Calculated formation energy and volume per atom of crystals of two elements

Below are formation energy and volume per atom of 13 crystals of two elements. All values were calculated with r2SCAN+SOC in the unnamed plane-wave code.

| crystal | structure | formation energy (eV/atom) | volume per atom (Å³) |
|---|---|---|---|
| W3N2 | R-3m | 0.07 | 11.3 |
| V7Cu | Im-3m | 0.05 | 13.0 |
| Pt3Ru2 | R-3m | 0.00 | 14.6 |
| LiPt7 | Fm-3m | -0.25 | 14.8 |
| Zn3Al | Cu3Au type | 0.04 | 14.9 |
| Pt5Mo | P-62m | -0.16 | 15.2 |
| TaMo7 | P4/mmm | -0.07 | 15.9 |
| Ga2Ru | P4/mmm | -0.35 | 16.7 |
| TaP | P-62m | -0.41 | 17.8 |
| Zr3N | P6_322 | -1.05 | 18.3 |
| ZrTa | Cmmm | 0.19 | 20.1 |
| ThSi2 | fluorite | 0.24 | 26.3 |
| ThPb3 | Cu3Au type | -0.37 | 29.2 |

Sorting by the volume per atom leaves the formation energy without a clear pattern.